### Table of point defects in crystals that contain nitrogen with gap between filled and empty levels and maximum atomic spin moment

We calculate gap between filled and empty levels and maximum atomic spin moment for 9 point defects in crystals that contain nitrogen with HSE06, running VASP, and list the results below. Before these calculations, another method, PBEsol, relaxes the crystal structures.

| crystal | crystal structure | defect | gap between filled and empty levels (eV) | max. spin moment of an atom (μB) |
|---|---|---|---|---|
| Mg4HfN4 | P-43m | C-doped, cell of 36 atoms | 0.69 | 0.343 |
| NiCN2 | Cmcm | P-doped, cell of 32 atoms | 1.73 | 1.553 |
| ScAlGaN3 | I4mm | Hg-doped, −2% biaxial strain in the (001) plane, cell of 30 atoms | 0.15 | 0.133 |
| GaAl3N4 | P-43m | C-doped, cell of 32 atoms | 0.00 | 0.291 |
| GaN | Cmc2_1 | 25% Eu, −1.2% biaxial strain in the (11-20) plane | 1.75 | 5.935 |
| Li3N | P6/mmm | Li vacancy (6-fold site), cell of 31 atoms | 0.00 | 0.378 |
| YScGa4N6 | Cm | 8.33% Zn | 0.32 | 0.288 |
| Al5GaN6 | P31m | 6.67% Cd | 0.00 | 0.178 |
| AlBN2 | P3m1 | Fe-doped, −1.6% biaxial strain in the (0001) plane, cell of 36 atoms | 3.11 | 3.817 |

The gap between filled and empty levels and the maximum atomic spin moment tend to rise together here: a larger gap between filled and empty levels usually comes with a larger maximum atomic spin moment. YScGa4N6 with 8.33% Zn and the Li vacancy in Li3N do not fit the tendency. With the larger gap between filled and empty levels (0.32 eV against 0.00 eV), YScGa4N6 with 8.33% Zn still has the smaller maximum atomic spin moment (0.288 μB against 0.378 μB). A close match in gap between filled and empty levels (1.73 eV for P-doped NiCN2, 1.75 eV for GaN with 25% Eu) goes with a clear difference in maximum atomic spin moment (1.553 μB against 5.935 μB).